## Sulfur interstitials: defect formation energy and maximum gap near the Fermi level

In this experiment the defect formation energy and maximum gap near the Fermi level of 10 sulfur interstitials were computed with r2SCAN+D3(BJ), and GPAW was used for all runs. The table collects the results.

\begin{tabular}{lrrrr}
\hline
crystal & crystal structure & defect & defect formation energy (eV) & max. gap near the Fermi level (eV) \\
\hline
Hf2SeS3 & P3m1 & S interstitial, cell of 25 atoms & 1.343 & 1.038 \\
HfS2 & CdI2 type & S interstitial, cell of 28 atoms & 4.585 & 1.322 \\
Al4Se3S & Cm & S interstitial, cell of 33 atoms & -1.224 & 1.649 \\
BiSI & Pnma & S interstitial, cell of 25 atoms & 1.272 & 1.507 \\
ZrHfS4 & P2/m & S interstitial, cell of 25 atoms & 1.381 & 1.386 \\
W2MoTeS5 & Cm & S interstitial, cell of 28 atoms & 2.528 & 1.142 \\
ZrSnSeS3 & P3m1 & S interstitial, cell of 25 atoms & 1.043 & 0.908 \\
HfSnS4 & P-3m1 & S interstitial, cell of 25 atoms & 1.426 & 0.982 \\
MoSeS & P-3m1 & S interstitial, cell of 37 atoms & 1.354 & 0.328 \\
Mo2Se3S & P3m1 & S interstitial, cell of 25 atoms & 2.273 & 0.448 \\
\hline
\end{tabular}

Of all crystals in the table, the S interstitial in HfS2 has the highest defect formation energy, at 4.585 eV, and the S interstitial in Al4Se3S the lowest, at -1.224 eV. The maximum gap near the Fermi level and the defect formation energy show no clear relation in this table. The 5 crystals that contain selenium have a mean defect formation energy of 0.958 eV, the others one of 2.238 eV.

The defect energies are given for neutral defects, with atoms exchanged with the pure elements.